10 point defects in crystals that contain copper with their outward shift of the neighbours and maximum shift of a host atom, calculated with PBE in the unnamed plane-wave code.

| crystal | crystal structure | defect | mean outward shift of neighbours (Å) | max. shift of a host atom (Å) |
|---|---|---|---|---|
| CuBr2 | – | Br vacancy, sheet, cell of 35 atoms | 0.39 | 0.9 |
| Cr4AlCuS8 | F-43m | Cu-on-S antisite (next to 1 Al and 3 Cr), cell of 28 atoms | 0.08 | 0.1 |
| CuAu6 | R-3m | Au-on-Cu antisite, cell of 28 atoms | 0.05 | 0.1 |
| Al2CoCu | P4/mmm | Cu-on-Co antisite, cell of 32 atoms | 0.04 | 0.0 |
| TiCuW | P3m1 | Cu-on-W antisite, cell of 27 atoms | 0.01 | 0.1 |
| NiCu2 | I4/mmm | Ni vacancy, cell of 26 atoms | −0.02 | 0.0 |
| Al2CuAg | P2/m | Ag vacancy, cell of 31 atoms | −0.05 | 0.1 |
| Ca3ZnCu2O6 | P2/m | O vacancy (site 4 of 4), cell of 23 atoms | −0.13 | 0.2 |
| Hf2FeCuO6 | R3 | Hf-on-Cu antisite, cell of 40 atoms | −0.16 | 0.3 |
| CsCu2I3 | Cmcm | I vacancy (4-fold site), cell of 23 atoms | −0.17 | 0.5 |

No clear link between outward shift of the neighbours and maximum shift of a host atom appears here. Outward shift of the neighbours is largest for the Br vacancy in CuBr2 (0.39 Å) and smallest for the I vacancy in CsCu2I3 (−0.17 Å).